For 9 tellurium interstitials, the table lists the gap between filled and empty levels and maximum shift of a host atom as computed with PBEsol. I ran all calculations in the unnamed code.

```
crystal	crystal structure	defect	gap between filled and empty levels (eV)	max. shift of a host atom (Å)
GeSnSb2Te5	Cm	Te interstitial, cell of 37 atoms	0.000	0.251
MnCdTe2	Cm	Te interstitial, cell of 33 atoms	0.274	0.538
Sn3Te2Se	P-3m1	Te interstitial, cell of 25 atoms	0.000	0.811
Zn3Cd3Te4Se2	P3m1	Te interstitial, cell of 37 atoms	0.401	0.811
BaTe	CsCl type	Te interstitial, cell of 33 atoms	0.249	0.812
MgZn6Te7	R3m	Te interstitial, cell of 43 atoms	1.244	1.160
CdHg3Te4	Pmm2	Te interstitial, cell of 33 atoms	0.028	1.330
CdPb3Te4	R-3m	Te interstitial, cell of 33 atoms	0.000	1.409
CdTe	wurtzite	Te interstitial, cell of 37 atoms	0.356	1.551
```

Sorting the crystals by maximum shift of a host atom reveals no clear pattern in the gap between filled and empty levels.